# Calculated volume per atom, net spin moment per atom and density for crystals that contain oxygen

Below are volume per atom, net spin moment per atom and density for 13 crystals that contain oxygen. The values come from r2SCAN calculations run in VASP. The formula alone gives the mean atomic mass. It is not an output of the calculations.

| crystal | volume per atom (Å³) | mean atomic mass (u) | net moment per atom (μB) | density (g/cm³) |
|---|---|---|---|---|
| Y3CrO6 (P-62m) | 16.9 | 41 | 0.300 | 4.1 |
| CaMgMn3O8 (Cm) | 10.8 | 27 | 0.692 | 4.2 |
| TiVO3 (cubic perovskite) | 11.1 | 29 | 0.600 | 4.4 |
| TiV3O8 (Immm) | 10.0 | 27 | 0.250 | 4.6 |
| La6TiVO12 (P-62m) | 20.2 | 56 | 0.121 | 4.6 |
| CaRuO3 (cubic perovskite) | 11.9 | 38 | 0.421 | 5.3 |
| SrMn7O12 (Im-3) | 10.1 | 33 | 1.350 | 5.4 |
| Sr2RuSnO6 (Fm-3m) | 12.9 | 49 | 0.200 | 6.3 |
| Ba2NbFeO6 (Fm-3m) | 13.4 | 52 | 0.500 | 6.5 |
| HfIn2Cu2SnO8 (Imm2) | 12.8 | 56 | 0.025 | 7.2 |
| Gd2O3 (P-4m2) | 16.3 | 72 | 2.800 | 7.4 |
| Gd2SeO2 (P-3m1) | 18.0 | 85 | 2.800 | 7.8 |
| MnPtO2 (R-3m) | 11.6 | 71 | 0.975 | 10.1 |

The table shows a tendency: a higher mean atomic mass goes mostly with a larger volume per atom. MnPtO2 and Y3CrO6 go against this. MnPtO2 has the higher mean atomic mass (71 u against 41 u), yet its volume per atom is smaller: 11.6 Å³ against 16.9 Å³.

Likewise, Gd2O3 does not follow the rule when set against La6TiVO12. Its mean atomic mass is higher (72 u against 56 u), but its volume per atom is smaller (16.3 Å³ against 20.2 Å³). The volume per atom ranges from 10.0 Å³ for TiV3O8 to 20.2 Å³ for La6TiVO12. Of the crystals listed, 3 contain manganese. For them the volume per atom averages 10.8 Å³. The remaining crystals average 14.3 Å³.

These results say nothing about whether each crystal can be made. A few exist only on paper.